## Table: lattice parameter c and minimum optical phonon frequency of crystals of the CdI2 type

Listed below are the lattice parameter c and minimum optical phonon frequency of 6 crystals of the CdI2 type, as calculated with HISS in the unnamed plane-wave code. The mean atomic mass is taken from the formula of each crystal rather than from the calculations.

| crystal | c (Å) | mean atomic mass (u) | min. optical phonon at Γ (cm⁻¹) |
|---|---|---|---|
| BaGe2 | 5.3971 | 94.2 | 102.7 |
| BaSi2 | 5.4019 | 64.5 | 141.1 |
| BaPb2 | 5.4889 | 183.9 | 76.5 |
| Cu2Rh | 6.3361 | 76.7 | 97.4 |
| Cu2Ir | 6.3842 | 106.4 | 89.8 |
| Cu2Ru | 6.5057 | 76.1 | 101.7 |

In most cases, the crystal with the higher mean atomic mass has the lower minimum optical phonon frequency. BaGe2 and Cu2Rh go against this tendency. With a mean atomic mass of 94.2 u, BaGe2 is above Cu2Rh (76.7 u), while the minimum optical phonon frequency of BaGe2, 102.7 cm⁻¹, is higher than that of Cu2Rh, 97.4 cm⁻¹. The minimum optical phonon frequency is highest for BaSi2 (141.1 cm⁻¹) and lowest for BaPb2 (76.5 cm⁻¹).